## Table of density of states near the Fermi level and distance to the site's neighbours for point defects in crystals that contain platinum

Here are 9 point defects in crystals that contain platinum. The density of states near the Fermi level and distance to the site's neighbours in each row come from r2SCAN calculations run in VASP 6.6.1.

| crystal | crystal structure | defect | DOS within 0.4 eV of the Fermi level (states/eV per atom) | mean distance to neighbours (Å) |
|---|---|---|---|---|
| PdPtSi2 | Pmn2_1 | 12.5% Co | 0.25 | 2.58 |
| PdPtGe | P-62m | Al-doped, cell of 27 atoms | 0.26 | 2.61 |
| MnPtSb | half-Heusler | As-doped, cell of 24 atoms | 0.31 | 2.62 |
| PdPt3Si2Ge2 | Pm | 25% Ga | 0.23 | 2.65 |
| Pt2Si | P-62m | 16.7% Ni | 0.27 | 2.72 |
| CaPt2 | cubic Laves | 25% Au | 0.48 | 2.73 |
| Pt | fcc | 3.7% Ni | 1.52 | 2.74 |
| AlPtMo6 | Pm-3 | Au-doped, cell of 32 atoms | 0.62 | 2.81 |
| BaPtSi3 | I4mm | Ca-doped, cell of 25 atoms | 0.31 | 3.31 |

The density of states near the Fermi level ranges from 0.23 states/eV per atom for PdPt3Si2Ge2 with 25% Ga up to 1.52 states/eV per atom for Pt with 3.7% Ni. Crystals with a higher density of states near the Fermi level mostly have a larger distance to the site's neighbours too. Compare Al-doped PdPtGe and PdPt3Si2Ge2 with 25% Ga. The density of states near the Fermi level of Al-doped PdPtGe is higher, 0.26 states/eV per atom against 0.23 states/eV per atom, but its distance to the site's neighbours is smaller: 2.61 Å against 2.65 Å. Another pair that does not fit is Pt with 3.7% Ni and Ca-doped BaPtSi3. With 1.52 states/eV per atom against 0.31 states/eV per atom, Pt with 3.7% Ni has the higher density of states near the Fermi level. Its distance to the site's neighbours, however, is smaller: 2.74 Å for Pt with 3.7% Ni against 3.31 Å for Ca-doped BaPtSi3.